For 8 crystals of space group C2/m, the density and volume per atom given here were calculated with PBEsol, using VASP 6.6.1. The mean atomic mass is included for comparison. It follows from the formula and was not calculated.

| crystal | mean atomic mass (u) | density (g/cm³) | volume per atom (Å³) |
|---|---|---|---|
| Ti3Al4 | 36 | 3.756 | 15.89 |
| ZrTa2Ga9 | 90 | 9.450 | 15.82 |
| Cr3Se4 | 67 | 6.014 | 18.61 |
| Li2TaNbO6 | 38 | 5.347 | 11.92 |
| Mg | 24 | 1.790 | 22.55 |
| AlInSe3 | 76 | 5.248 | 23.97 |
| CoCu5 | 63 | 9.322 | 11.18 |
| Ge3Te2Se | 92 | 6.294 | 24.27 |

- The density is highest for ZrTa2Ga9 and lowest for Mg, with values of 9.450 g/cm³ and 1.790 g/cm³.
- Crystals with a higher mean atomic mass mostly also have a higher density.
- AlInSe3 goes against this trend. Its mean atomic mass is higher than that of CoCu5, 76 u against 63 u. Yet its density is lower, 5.248 g/cm³ against 9.322 g/cm³.
- Even with heavier atoms, AlInSe3 ends up less dense than CoCu5, because its volume per atom of 23.97 Å³ exceeds the 11.18 Å³ of CoCu5. Since density is mean atomic mass over volume per atom, the larger volume decides the outcome.